The table below lists minimum optical phonon frequency, refractive index, band gap and effective electron mass for 9 crystals that contain zinc, calculated with r2SCAN in the unnamed code.

```
crystal	structure	min. optical phonon at Γ (cm⁻¹)	long-wavelength refractive index	band gap (eV)	electron mass (mₑ)
ZnTe	P6_3mc	27.0	2.79	1.8	0.113
ZnSe	R3m	38.0	2.51	1.9	0.127
CaMg2ZnCd2S6	Cm	45.6	2.12	2.6	0.244
ZnS	R3m	49.4	2.33	2.7	0.196
Zn2BeSe2S	P3m1	52.6	2.42	2.5	0.182
BaZnF4	Cmc2_1	53.2	1.55	5.4	0.526
ZnAlGaSe4	I-4	82.8	2.48	2.5	0.196
Ba3Nb2ZnO9	P-3m1	95.7	2.17	3.4	0.931
HfZnO3	R-3	109.9	2.08	4.6	0.410
```

Minimum optical phonon frequency ranges from 27.0 cm⁻¹ for ZnTe to 109.9 cm⁻¹ for HfZnO3. Crystals with a higher minimum optical phonon frequency tend to have a larger effective electron mass as well, though not without exceptions. Zn2BeSe2S goes against this: its minimum optical phonon frequency is higher than that of CaMg2ZnCd2S6 (52.6 cm⁻¹ against 45.6 cm⁻¹), yet its effective electron mass is smaller (0.182 mₑ against 0.244 mₑ).